Calculated energy above the bulk and density of states near the Fermi level of sheets that contain molybdenum

These are my PBE+D3(BJ) results from GPAW for 10 sheets that contain molybdenum, listing the energy above the bulk and density of states near the Fermi level of each.

\begin{tabular}{lrrr}
\hline
crystal & form & energy above the bulk (J/m²) & DOS within 0.2 eV of the Fermi level (states/eV per atom) \\
\hline
MoPI & 5 layers & 1.31 & 0.3 \\
TiVMo2Te8 & single layer & 0.74 & 0.6 \\
TiMo3Te8 & 2 layers & 0.70 & 0.4 \\
TiPdMoSe6 & 2 layers & 0.61 & 0.2 \\
NbMoSe2S2 & single layer & 0.61 & 0.5 \\
MoSO & 2 layers & 0.60 & 0.6 \\
TaMo2SeS5 & single layer & 0.60 & 0.4 \\
WMo3Te6Se2 & 2 layers & 0.58 & 0.3 \\
ReMo2S6 & single layer & 0.57 & 0.5 \\
HfMoS4 & single layer & 0.51 & 0.5 \\
\hline
\end{tabular}

- MoPI has the highest energy above the bulk in the table at 1.31 J/m², and HfMoS4 has the lowest energy above the bulk at 0.51 J/m².
- In this set, the energy above the bulk and the density of states near the Fermi level don't seem to be connected in any obvious way.
- I find almost equal energy above the bulk values for WMo3Te6Se2 and ReMo2S6, 0.58 J/m² and 0.57 J/m², but a clear gap in the density of states near the Fermi level, 0.3 states/eV per atom against 0.5 states/eV per atom.
- The mean energy above the bulk is 0.58 J/m² among the 5 crystals that contain sulfur, against 0.79 J/m² among those that don't.